Listed here are 8 crystals that contain oxygen with their density, band gap and volume per atom, all calculated with LDA using SIESTA 5.4.2.

```
crystal,structure,density (g/cm³),band gap (eV),volume per atom (Å³)
SiSn2O2,I-4m2,5.37,0.000,18.392
Zr2AuBiO6,P4/mmm,8.54,0.000,13.313
ZrSi4Sn3S2O14,Pm,4.75,0.869,12.337
TaVO5,P2/m,6.24,0.959,11.861
ZnSnO2,P2_1/m,6.21,1.050,14.443
Mg3CdO4,Pm-3m,4.98,1.172,10.388
TaNbO5,Pmn2_1,6.21,1.738,13.527
ZrHf3O8,Cmmm,8.56,3.652,12.193
```

No clear pattern links the density to the band gap in these data. Taking the 3 crystals that contain zirconium separately gives a mean density of 7.28 g/cm³, while the remaining crystals average 5.80 g/cm³. At 8.56 g/cm³, the density of ZrHf3O8 is the highest in the table. The density of ZrSi4Sn3S2O14, at 4.75 g/cm³, is the lowest. The density of Zr2AuBiO6, 8.54 g/cm³, is close to that of ZrHf3O8, 8.56 g/cm³. Their band gaps, however, are 0.000 eV and 3.652 eV.

As is usual for LDA, the band gaps given here are likely to be smaller than those measured. LDA usually gives volumes slightly smaller than measured ones, and so densities slightly too high.